### Table of distance to the site's neighbours and change in volume per atom for point defects in crystals that contain cadmium

Each of the 15 point defects in crystals that contain cadmium in the table was calculated with PET-OMat-S in UPET, and the columns give the resulting distance to the site's neighbours and change in volume per atom.

```
crystal	crystal structure	defect	mean distance to neighbours (Å)	change in volume (%)
CaCd2C3N6	C2/m	8.33% O	1.223	1.2
CdSnF6	R-3	Sb-doped, +3% biaxial strain in the (0001) plane, cell of 32 atoms	1.985	0.6
Cd2SnO4	Imma	Sb-doped, cell of 28 atoms	2.196	1.9
MgZn2Cd2O5	R3m	Ag-doped, cell of 30 atoms	2.251	-0.6
Cd3SeS2	P3m1	8.33% Ga	2.425	-1.1
BeCd3S4	P-43m	Sb-doped, cell of 32 atoms	2.429	2.7
Mg3ZnCd2Se6	Cm	8.33% P	2.465	-0.3
HgCdSe2	P-4m2	Ga-doped, +0.5% biaxial strain in the (001) plane, cell of 32 atoms	2.497	-0.8
ZnCd2S3	P3m1	In-doped, cell of 24 atoms	2.527	0.8
Cd2SO	Cmmm	Cl-doped, +0.5% biaxial strain in the (110) plane, cell of 32 atoms	2.637	1.0
ZnCdTe2	P3m1	11.1% Li, −0.5% biaxial strain in the (0001) plane	2.700	-0.5
MgCdSn2P4	I-4	Sb-doped, cell of 32 atoms	2.744	1.7
CdHgTeSe	R3m	In-doped, cell of 28 atoms	2.788	0.5
Cd2SeS	P4/mmm	12.5% As	2.854	1.0
CdSnPb4Te6	P-3m1	Sb-doped, cell of 36 atoms	3.151	0.4
```

The distance to the site's neighbours does not follow the change in volume per atom in any clear way here. The 3 crystals that contain tellurium have a mean distance to the site's neighbours of 2.880 Å, the others a mean of 2.353 Å.